# Calculated minimum direct gaps for crystals of two elements

The minimum direct gaps given here for 9 crystals of two elements were obtained by calculation, using HSE06@PBE as implemented in GPAW. Structural relaxation was done beforehand with r2SCAN, and the values here were calculated on those structures. Unlike the other columns, the mean atomic mass was not calculated but taken from the formula of each crystal.

```
crystal    structure  minimum direct gap (eV)  mean atomic mass (u)
ZrO2            Pnma                     6.25                  41.1
GeO2            Pccn                     5.20                  34.9
RbO         P6_3/mmc                     4.28                  50.7
AlP      zinc blende                     4.14                  29.0
SrI2        fluorite                     4.04                 113.8
CdP2          I4_122                     2.10                  58.1
Zn3P2           Ia-3                     1.03                  51.6
Sr3Sb4          Fdd2                     0.92                 107.1
SiGe7             Cm                     0.84                  67.1
```

Of all crystals in the table, ZrO2 has the largest minimum direct gap (6.25 eV) and SiGe7 the smallest (0.84 eV). The mean atomic mass and the minimum direct gap tend to run in opposite directions here: a higher mean atomic mass usually comes with a smaller minimum direct gap. Compare ZrO2 with AlP. Although ZrO2 has the higher mean atomic mass (41.1 u, against 29.0 u for AlP), its minimum direct gap of 6.25 eV is larger than the 4.14 eV of AlP.